This entry gives the calculated change in volume per atom and distance to the site's neighbours for 9 point defects in crystals that contain tellurium, obtained with SevenNet-0 in SevenNet.

```
crystal      crystal structure                      defect  change in volume (%)  mean distance to neighbours (Å)
PdTe2                CdI2 type   P-doped, cell of 27 atoms                  -0.3                             2.41
CoTe2                     Pnnm                    12.5% Ni                   0.5                             2.62
CdTe                  wurtzite  Mn-doped, cell of 36 atoms                  -0.8                             2.76
CdPbTeS                    R3m                    14.3% As                   0.7                             2.94
Sn2TeS3                   Ima2                    12.5% Bi                   3.4                             2.95
Sn3PbTe4                  Cmmm  Bi-doped, cell of 32 atoms                   0.5                             3.18
Ge3Sn3TeSe5               P3m1  Pb-doped, cell of 36 atoms                   0.4                             3.19
EuPb3Te4                 Pm-3m                      25% Sb                  -1.8                             3.28
SnPb4TeSe4                 R3m                    8.33% Br                   1.4                             3.30
```

The distance to the site's neighbours ranges from 2.41 Å for P-doped PdTe2 to 3.30 Å for SnPb4TeSe4 with 8.33% Br. In these crystals, the change in volume per atom does not follow the distance to the site's neighbours in any clear way. Averaged over the 4 crystals that contain lead, the distance to the site's neighbours is 3.17 Å. The remaining crystals average 2.79 Å. The distance to the site's neighbours hardly differs between CdPbTeS with 14.3% As and Sn2TeS3 with 12.5% Bi, at 2.94 Å and 2.95 Å, while the change in volume per atom differs clearly, at 0.7 % and 3.4 %.